**Band gaps of crystals that contain hafnium**

This table covers 7 crystals that contain hafnium. Their band gaps were calculated in PySCF at the PBE0 level. Prior to these calculations, each structure was relaxed using PBE+D3(BJ). Unlike the other columns, the mean atomic mass follows directly from the formula.

| crystal | mean atomic mass (u) | band gap (eV) |
|---|---|---|
| HfTiN2Cl2 (Pmm2) | 54 | 2.82 |
| HfS3 (P2_1/m) | 69 | 2.87 |
| HfSnS4 (P-3m1) | 71 | 2.47 |
| HfSnS4 (P3m1) | 71 | 2.61 |
| HfS2 (CdI2 type) | 81 | 2.49 |
| HfSnSe2S2 (P3m1) | 87 | 2.03 |
| HfSe2 (CdI2 type) | 112 | 1.64 |

Of all entries, HfS3 has the largest band gap, at 2.87 eV, and HfSe2 the smallest, at 1.64 eV. Crystals with a higher mean atomic mass tend to have a smaller band gap. Despite a mean atomic mass of 69 u, higher than the 54 u of HfTiN2Cl2, HfS3 has a band gap of 2.87 eV, which is larger than the 2.82 eV of HfTiN2Cl2.